Given below are Poisson's ratio, elastic constant C12 and elastic constant C44 of 14 crystals that contain niobium, as calculated with PBE+D3(BJ) using the unnamed code.

| crystal | structure | Poisson's ratio | C12 (GPa) | C44 (GPa) |
|---|---|---|---|---|
| NbS2 | CdI2 type | 0.1881 | 33.1 | 23.7 |
| NbF5 | I4/m | 0.2042 | 6.1 | 11.5 |
| NbSe2 | CdI2 type | 0.2046 | 29.6 | 25.1 |
| NbTe2 | CdI2 type | 0.2097 | 26.4 | 31.9 |
| NbSnS4 | P-3m1 | 0.2234 | 36.4 | 15.2 |
| NbReS4 | P-6m2 | 0.2348 | 63.2 | 16.3 |
| NbSnSe2S2 | P3m1 | 0.2437 | 33.1 | 11.1 |
| NbWSeS3 | P3m1 | 0.2447 | 52.2 | 13.8 |
| Nb2Mo2O11 | R-3m | 0.2587 | 63.6 | 21.0 |
| Nb2Mo2TeSe7 | P3m1 | 0.2606 | 43.3 | 12.6 |
| NbMoSe2S2 | P3m1 | 0.2688 | 50.6 | 10.4 |
| TiNbS4 | P-6m2 | 0.3271 | 56.2 | 3.7 |
| Nb2SeS3 | P3m1 | 0.3297 | 60.5 | 3.6 |
| Nb2Te3Se | P3m1 | 0.3402 | 40.1 | 5.1 |

A tendency is seen: as the elastic constant C44 rises, the Poisson's ratio mostly falls. Against this trend, the Poisson's ratio of Nb2Mo2O11 (0.2587) is higher than that of NbF5 (0.2042), even though the elastic constant C44 of Nb2Mo2O11 (21.0 GPa) is higher than that of NbF5 (11.5 GPa). The Poisson's ratio increases at each step down the group: NbS2 0.1881, NbSe2 0.2046, NbTe2 0.2097. Of all entries, Nb2Te3Se has the highest Poisson's ratio (0.3402) and NbS2 the lowest (0.1881).